Comparing crystals that contain nitrogen by minimum optical phonon frequency, static permittivity, density and electronic permittivity

The table below lists the minimum optical phonon frequency, static permittivity, density and electronic permittivity of 6 crystals that contain nitrogen, all calculated with PBE in VASP.

```
crystal  structure  min. optical phonon at Γ (cm⁻¹)  static relative permittivity  density (g/cm³)  electronic relative permittivity
SiGeN2O         Cc                            162.8                           6.9              3.7                              3.71
Al2GaN3       Immm                            182.6                          28.5              5.2                              6.03
Y3InN4        C2/m                             91.1                          53.7              6.3                              9.25
GaN      NiAs type                            -42.9                          69.7              7.0                              9.34
ZrWN2O2         Pc                            115.5                          34.2              8.2                             10.15
WN2          P-6m2                            555.5                          13.9             12.1                             13.87
```

WN2 has the highest density in the table, at 12.1 g/cm³, and SiGeN2O the lowest, at 3.7 g/cm³. The order by electronic permittivity and the order by density agree from top to bottom.

A quick word on reading the table: a negative number in the phonon frequency column stands for an imaginary frequency. That means the structure is not stable in the form shown here.